**Comparing crystals that contain magnesium by density and volume per atom**

Using VASP and PBE, we calculated the density and volume per atom for 12 crystals that contain magnesium, and the table shows the results. Mean atomic masses need no calculations of this kind, since the formula fixes them.

```
crystal          density (g/cm³)  mean atomic mass (u)  volume per atom (Å³)
MgWH5 (P4/mmm)               6.6                    30                  7.64
MgTi3O4 (Pm-3m)              4.8                    29                  9.93
Mg2SiN2 (P-3m1)              3.2                    21                 10.82
MgSiN2 (Pna2_1)              3.1                    20                 10.83
Mg2SnO3 (R-3m)               5.1                    36                 11.75
MgO (I-4m2)                  2.7                    20                 12.19
Mg2C (Pmmm)                  2.2                    20                 15.59
Mg2O (P4_2nm)                2.3                    22                 15.81
MgH2 (P4_122)                0.7                     9                 20.77
MgS (Pbca)                   2.2                    28                 21.23
Mg2Ge2N (P4mm)               3.1                    42                 22.02
Mg3ZnTe4 (P2)                4.0                    81                 33.34
```

- Of all the crystals here, MgWH5 has the highest density (6.6 g/cm³) and MgH2 the lowest (0.7 g/cm³).
- Crystals with a higher density tend to have a higher mean atomic mass as well, though not in every case.
- The trend does not hold for MgSiN2 and MgS. With 3.1 g/cm³ against 2.2 g/cm³, MgSiN2 is the one whose density is higher, but its mean atomic mass is lower (20 u against 28 u).
- The roomier packing of MgS settles the comparison with MgSiN2. Its volume per atom is 21.23 Å³, while that of MgSiN2 is 10.83 Å³. Because density equals mean atomic mass over volume per atom, this outweighs the heavier atoms of MgS, and MgS is the less dense crystal.